## Density and mean nearest-neighbour distance for crystals of three elements

Below are the density and mean nearest-neighbour distance of 12 crystals of three elements. These were computed, not measured. We used PBE as run in GPAW. Unlike the other columns, the mean atomic mass was not computed. It was derived from the formula.

```
crystal	mean atomic mass (u)	density (g/cm³)	mean nearest-neighbour distance (Å)
HfNb2C3 (Immm)	66.72	9.520	2.25
ZrSiGe (Fdd2)	63.98	6.099	2.71
CsPbBr3 (Pnma)	115.96	4.768	3.15
LiGaSe2 (Pmn2_1)	58.65	3.979	2.41
ZnCd5O6 (C2/m)	60.29	7.728	2.29
Sc3PbB (Pm-3m)	70.58	5.722	2.53
CuAg3Cl4 (P-43m)	66.12	4.286	2.46
InCdSn2 (Heusler)	116.16	7.244	3.26
Zr3HfO8 (C2/m)	48.35	6.200	2.11
Ta2Al9W (Fmmm)	65.71	6.943	2.71
Mn2NiPt (I4/mmm)	90.91	10.840	2.64
AlCuS2 (R3m)	38.66	3.355	2.25
```

InCdSn2 had the largest mean nearest-neighbour distance in the table, 3.26 Å. Zr3HfO8 had the smallest, 2.11 Å. We saw a tendency in the table. Where the mean nearest-neighbour distance was larger, the mean atomic mass was mostly higher too. An exception appeared with ZrSiGe. Its mean nearest-neighbour distance of 2.71 Å exceeded the 2.25 Å of HfNb2C3. Its mean atomic mass of 63.98 u was nonetheless lower than that of HfNb2C3, which was 66.72 u. The same happened with Ta2Al9W and Sc3PbB. Ta2Al9W had a larger mean nearest-neighbour distance (2.71 Å for Ta2Al9W, 2.53 Å for Sc3PbB). But its mean atomic mass was lower, at 65.71 u compared with 70.58 u.